## Films with (100) faces: work function, net spin moment per atom and density of states near the Fermi level

We report calculated work function, net spin moment per atom and density of states near the Fermi level for 11 films with (100) faces. Calculations used PBE in CP2K.

| crystal | crystal structure | film | work function (eV) | net moment per atom (μB) | DOS within 0.2 eV of the Fermi level (states/eV per atom) |
|---|---|---|---|---|---|
| VO2(100) | – | 9 Å, O at the surface | 5.892 | 0.3 | 0.38 |
| MnCoB2(100) | Pmn2_1 | 6.0 Å | 4.901 | 0.5 | 0.52 |
| NbMnSi2Ge2(100) | – | 8 Å, Si at the surface | 4.727 | 0.3 | 0.58 |
| NbMnGe4(100) | – | 8 Å, Ge at the surface | 4.522 | 0.4 | 0.63 |
| Mn4Al2SbAs(100) | – | 10 Å, As at the surface | 4.281 | 1.4 | 0.65 |
| NbMnGe2Sn2(100) | – | 8 Å, Sn at the surface | 4.510 | 0.4 | 0.68 |
| Mn4Al2BiSb(100) | – | 10 Å, Bi at the surface | 4.112 | 1.4 | 0.75 |
| Mn4Al2PbSb(100) | – | 10 Å, Pb at the surface | 4.173 | 1.5 | 0.75 |
| Fe3C(100) | – | 8 Å, Fe at the surface | 3.446 | 1.7 | 0.85 |
| MgMn2Ir(100) | Ama2 | 9.0 Å | 4.270 | 2.1 | 0.85 |
| Fe2Ni2Pt(100) | – | 7 Å, Pt at the surface | 4.888 | 1.5 | 1.04 |

In most cases the net spin moment per atom is larger where the density of states near the Fermi level is higher. NbMnGe4(100) deviates from this trend: its density of states near the Fermi level (0.63 states/eV per atom) exceeds that of MnCoB2(100) (0.52 states/eV per atom), yet its net spin moment per atom (0.4 μB) is smaller than that of MnCoB2(100) (0.5 μB). Crystals that contain germanium (3 in total) show a mean net spin moment per atom of 0.4 μB, compared with 1.3 μB for the others.